Computed minimum direct gaps across crystals that contain indium

We report the minimum direct gaps of 15 crystals that contain indium, calculated at the PBE level with FLEUR. Structural relaxation was done separately, with PBEsol. The mean atomic mass is not a calculated result but follows directly from the formula.

| crystal | structure | minimum direct gap (eV) | mean atomic mass (u) |
|---|---|---|---|
| In2Te5 | I4/m | 0.875 | 123.9 |
| In2SbCl | Pmn2_1 | 0.550 | 96.7 |
| NaInSe2 | R-3m | 1.327 | 73.9 |
| AlIn2AsP2 | I-4m2 | 0.938 | 65.6 |
| Ba2NbInO6 | P4/mmm | 1.500 | 57.8 |
| K6InAuS4 | R-3 | 0.886 | 56.2 |
| Ga2InBiO6 | P-3m1 | 1.766 | 55.9 |
| ZnIn2O4 | spinel | 1.371 | 51.3 |
| Ga2InN3 | Cm | 0.700 | 49.4 |
| Y2ScInN4 | R3m | 1.496 | 49.2 |
| GaInO3 | R3c | 1.863 | 46.5 |
| LiInO2 | R-3m | 2.587 | 38.4 |
| Sc2AlInN4 | Pmm2 | 1.516 | 36.0 |
| Sc3Al3In2N8 | C2/m | 1.661 | 34.8 |
| Al5InN6 | P4/mmm | 3.509 | 27.8 |

As a general tendency, the minimum direct gap is smaller in crystals whose mean atomic mass is higher. Compare NaInSe2 and Ga2InN3: the mean atomic mass is higher for NaInSe2 (73.9 u against 49.4 u), while the minimum direct gap of NaInSe2 is larger (1.327 eV against 0.700 eV). Ga2InBiO6 and Y2ScInN4 do not follow the tendency either, since Ga2InBiO6 has the higher mean atomic mass (55.9 u vs. 49.2 u) while its minimum direct gap is larger than that of Y2ScInN4 (1.766 eV vs. 1.496 eV). Al5InN6 shows the largest minimum direct gap in the table, at 3.509 eV, while In2SbCl shows the smallest, at 0.550 eV.

The calculations say nothing about whether each of these crystals can be made, and a few are so far only on paper.